### Surface energy, density of states near the Fermi level, work function and mean nearest-neighbour distance for a set of films with (110) faces

The table below lists the surface energy, density of states near the Fermi level, work function and mean nearest-neighbour distance of 13 films with (110) faces, all calculated with r2SCAN in the unnamed plane-wave code.

| crystal | crystal structure | film | surface energy (J/m²) | DOS within 0.2 eV of the Fermi level (states/eV per atom) | work function (eV) | mean nearest-neighbour distance (Å) |
|---|---|---|---|---|---|---|
| Zr4AgAu(110) | P4/mmm | 6.9 Å | 1.828 | 1.460 | 3.74 | 2.9163 |
| Y2ZnPt(110) | P4/mmm | 10.1 Å | 1.151 | 0.744 | 3.38 | 2.9070 |
| Ti2TaBi(110) | P4/mmm | 4.9 Å | 1.313 | 1.368 | 4.22 | 2.7040 |
| ZrRu(110) | CsCl type | 4.6 Å | 2.099 | 0.625 | 4.05 | 2.6443 |
| V2In(110) | I4/mmm | 6.7 Å | 1.987 | 1.090 | 4.47 | 2.4952 |
| Al2CoIr(110) | Heusler | 8.3 Å | 2.222 | 0.551 | 5.02 | 2.4799 |
| LiNi2Sn(110) | Heusler | 6.4 Å | 1.181 | 0.540 | 4.14 | 2.4505 |
| AlCo(110) | CsCl type | 10.0 Å | 2.454 | 0.538 | 4.94 | 2.4131 |
| TiVSi2Ge2(110) | F222 | 4.1 Å | 1.263 | 0.463 | 4.37 | 2.4053 |
| Hf3CN2(110) | I4/mmm | 4.6 Å | 1.851 | 0.440 | 2.64 | 2.1962 |
| NbN(110) | zinc blende | 16.8 Å | 0.317 | 0.381 | 4.08 | 2.0067 |
| RuO2(110) | Pa-3 | 5.1 Å | 1.954 | 0.560 | 4.89 | 1.8838 |
| LaC2(110) | I4/mmm | 11.2 Å | 0.667 | 0.359 | 2.23 | 1.7406 |

In most cases a larger mean nearest-neighbour distance goes with a higher density of states near the Fermi level. AlCo(110) goes against this. Its mean nearest-neighbour distance is larger than that of RuO2(110) (2.4131 Å against 1.8838 Å), yet its density of states near the Fermi level is lower (0.538 states/eV per atom against 0.560 states/eV per atom). With nearly equal mean nearest-neighbour distance, 2.9163 Å for Zr4AgAu(110) and 2.9070 Å for Y2ZnPt(110), the two crystals still have a clearly different density of states near the Fermi level, 1.460 states/eV per atom and 0.744 states/eV per atom.